Calculated density of states near the Fermi level, maximum atomic spin moment and degree of spin polarisation near the Fermi level of crystals that contain iridium

The table lists the density of states near the Fermi level, maximum atomic spin moment and degree of spin polarisation near the Fermi level of 11 crystals that contain iridium, calculated with r2SCAN in VASP. Before these calculations, the structures had been relaxed with PBEsol. Values of the mean atomic mass were not calculated but follow from the composition stated in the formula.

| crystal | structure | DOS within 0.2 eV of the Fermi level (states/eV per atom) | max. spin moment of an atom (μB) | degree of spin polarisation (%) | mean atomic mass (u) |
|---|---|---|---|---|---|
| CaIrO3 | Cmcm | 0.284 | 0.61 | 66 | 56.1 |
| Al2CoIr | P4/mmm | 0.213 | 0.61 | 42 | 76.3 |
| Al3CoNiIr | P3m1 | 0.271 | 1.11 | 54 | 65.1 |
| NbCo4Ir2W | Amm2 | 0.397 | 1.15 | 19 | 112.1 |
| Al5Ag2IrRu | Pmm2 | 0.529 | 1.48 | 26 | 71.5 |
| CoNi2Ir3Si3 | I-4m2 | 0.849 | 1.52 | 30 | 93.0 |
| CoIr2Ru3 | P-3m1 | 0.978 | 1.90 | 6 | 124.4 |
| CoIr2Ru2 | R3m | 0.968 | 1.91 | 14 | 129.1 |
| Co7Ir | Fmmm | 0.767 | 1.93 | 66 | 75.6 |
| Mn3Ir3Sn2 | P4mm | 0.634 | 3.43 | 40 | 122.4 |
| GdScIr4 | F-43m | 0.574 | 6.82 | 7 | 161.8 |

Where the mean atomic mass is higher, the degree of spin polarisation near the Fermi level is mostly lower. Al2CoIr departs from this tendency: its mean atomic mass is higher than that of Al5Ag2IrRu (76.3 u against 71.5 u), yet its degree of spin polarisation near the Fermi level is higher (42 % against 26 %).